**Crystals of space group Pnma: mean nearest-neighbour distance, maximum zone-centre phonon frequency without LO shift, minimum optical phonon frequency and formation energy**

We report here the mean nearest-neighbour distance, maximum zone-centre phonon frequency without LO shift, minimum optical phonon frequency and formation energy of 7 crystals of space group Pnma. Each value comes from a PBE calculation run in the unnamed code.

| crystal | mean nearest-neighbour distance (Å) | max. phonon at Γ, no LO shift (cm⁻¹) | min. optical phonon at Γ (cm⁻¹) | formation energy (eV/atom) |
|---|---|---|---|---|
| CaH2 | 2.2912 | 1122 | 118 | −0.5640 |
| LaF3 | 2.4651 | 432 | 76 | −4.1430 |
| NaCaAsO4 | 1.9009 | 835 | 74 | −2.1038 |
| HfSO5 | 1.6085 | 1219 | −38 | −2.2310 |
| SnTeO5 | 1.8624 | 916 | −163 | −0.8931 |
| SnSeO5 | 1.7344 | 960 | −189 | −0.8128 |
| SnSO5 | 1.6034 | 1214 | −215 | −1.2252 |

The minimum optical phonon frequency and the mean nearest-neighbour distance tend to rise together: a higher minimum optical phonon frequency usually comes with a larger mean nearest-neighbour distance. Against this trend, CaH2 has a higher minimum optical phonon frequency than LaF3 (118 cm⁻¹ versus 76 cm⁻¹), and still the mean nearest-neighbour distance of CaH2 is smaller: 2.2912 Å against 2.4651 Å. Each step down the group in the series SnSO5 −215 cm⁻¹, SnSeO5 −189 cm⁻¹, SnTeO5 −163 cm⁻¹ brings a higher value of the minimum optical phonon frequency. Negative entries in the phonon table are how imaginary frequencies are listed. Any such entry means that the structure, as given, is not stable.